For 8 crystals of space group Cm, the formation energy and band gap were calculated with PBE. The calculations were done in Quantum ESPRESSO 7.5. The table shows the results. The mean atomic mass column was not calculated. It comes from the formula of each crystal.

```
crystal     mean atomic mass (u)  formation energy (eV/atom)  band gap (eV)
Ga2In2SbP3                  73.0                     -0.2197          0.000
TaNb2P2C                    73.5                     -0.6109          0.000
CoNiPd2                     82.6                      0.0368          0.000
AlGa3Se6                    71.0                     -0.5510          0.701
AlGaIn4P6                   61.8                     -0.3187          0.832
LuIn3O6                     61.5                     -1.9850          1.485
Sc2Al3BN6                   22.1                     -1.2045          2.186
Hf2SiGeO8                   48.8                     -2.7048          4.306
```

The band gap and the mean atomic mass seem to move in opposite directions. There may be exceptions to this. The trend does not hold for Hf2SiGeO8 and Sc2Al3BN6. Hf2SiGeO8 has a band gap of 4.306 eV, while Sc2Al3BN6 has 2.186 eV. However, Hf2SiGeO8 has a mean atomic mass of 48.8 u, which is higher than the 22.1 u of Sc2Al3BN6.